**Minimum optical phonon frequency and Debye temperature of crystals that contain phosphorus**

For 12 crystals that contain phosphorus, the minimum optical phonon frequency and Debye temperature were calculated with PBEsol. The calculations were done in the unnamed plane-wave code. The table shows the results.

```json
[
  {"crystal": "RbPF6 (R-3)", "min. optical phonon at Γ (cm⁻¹)": 27, "elastic Debye temperature (K)": 195},
  {"crystal": "In4SbAs2P (P3m1)", "min. optical phonon at Γ (cm⁻¹)": 29, "elastic Debye temperature (K)": 226},
  {"crystal": "In5Sb2P3 (Imm2)", "min. optical phonon at Γ (cm⁻¹)": 33, "elastic Debye temperature (K)": 243},
  {"crystal": "In5Sb2P3 (I-4m2)", "min. optical phonon at Γ (cm⁻¹)": 34, "elastic Debye temperature (K)": 239},
  {"crystal": "In5AsP4 (Imm2)", "min. optical phonon at Γ (cm⁻¹)": 48, "elastic Debye temperature (K)": 281},
  {"crystal": "AlGaSbP (Pm)", "min. optical phonon at Γ (cm⁻¹)": 52, "elastic Debye temperature (K)": 340},
  {"crystal": "TiGeP2O (Cc)", "min. optical phonon at Γ (cm⁻¹)": 67, "elastic Debye temperature (K)": 261},
  {"crystal": "GaBP2 (P3m1)", "min. optical phonon at Γ (cm⁻¹)": 67, "elastic Debye temperature (K)": 580},
  {"crystal": "Mg2VGaP4 (I-4)", "min. optical phonon at Γ (cm⁻¹)": 77, "elastic Debye temperature (K)": 280},
  {"crystal": "Mo6As5P (P-62m)", "min. optical phonon at Γ (cm⁻¹)": 133, "elastic Debye temperature (K)": 488},
  {"crystal": "TaNbP2 (Pc)", "min. optical phonon at Γ (cm⁻¹)": 137, "elastic Debye temperature (K)": 486},
  {"crystal": "Nb2AsP (Imm2)", "min. optical phonon at Γ (cm⁻¹)": 160, "elastic Debye temperature (K)": 497}
]
```

Among these crystals, the Debye temperature is highest for GaBP2, with 580 K. It is lowest for RbPF6, with 195 K. In most cases, a higher minimum optical phonon frequency goes with a higher Debye temperature. Comparing TaNbP2 and GaBP2 shows an exception. The minimum optical phonon frequency is higher for TaNbP2 (137 cm⁻¹) than for GaBP2 (67 cm⁻¹). The Debye temperature, however, is lower for TaNbP2 (486 K) than for GaBP2 (580 K). Of the crystals in the table, 4 contain indium. Their mean Debye temperature is 247 K. The mean Debye temperature of all others is 391 K. Calculations of this kind do not show whether all of these crystals can be made. Some of them exist only on paper.